The table below lists minimum direct gaps for 14 crystals that contain arsenic, calculated with TPSS in VASP. Structural relaxation had been carried out earlier with PBEsol, not with the method of these calculations. Unlike the other columns, the mean atomic mass was not calculated but derived from the formula.

```
crystal       structure  minimum direct gap (eV)  mean atomic mass (u)
Li3AsO4          Pmn2_1                    4.790                  20.0
Li6NbAsO8            P2                    3.596                  21.1
Li6SbAsO8            P2                    3.465                  22.9
LaAs3O8              Cm                    2.697                  41.0
Al3AsP2            Imm2                    1.623                  36.3
Al4GaAs5            R3m                    1.448                  55.2
Al2GaAs3          I-4m2                    1.423                  58.1
KNaMg2As2          P4mm                    1.208                  43.4
Al3Ga2InAs6          Pm                    1.161                  65.4
Ba10As5Br4Cl       R-3m                    1.133                 105.1
Ga3As2P            P3m1                    0.989                  65.0
Al3BiAsP           Imm2                    0.828                  66.0
Al2GaSb2As        I-4m2                    0.534                  73.7
BaAsBr               Cc                    0.264                  97.4
```

The data indicate that a lower mean atomic mass is usually found alongside a larger minimum direct gap. An exception is found in Ba10As5Br4Cl and Al3BiAsP: the minimum direct gap of Ba10As5Br4Cl is larger (1.133 eV against 0.828 eV), but its mean atomic mass of 105.1 u is higher than the 66.0 u of Al3BiAsP.

For the 3 entries that contain lithium, the mean minimum direct gap comes to 3.950 eV. The rest of the table averages 1.210 eV. The minimum direct gap ranges from 0.264 eV for BaAsBr to 4.790 eV for Li3AsO4.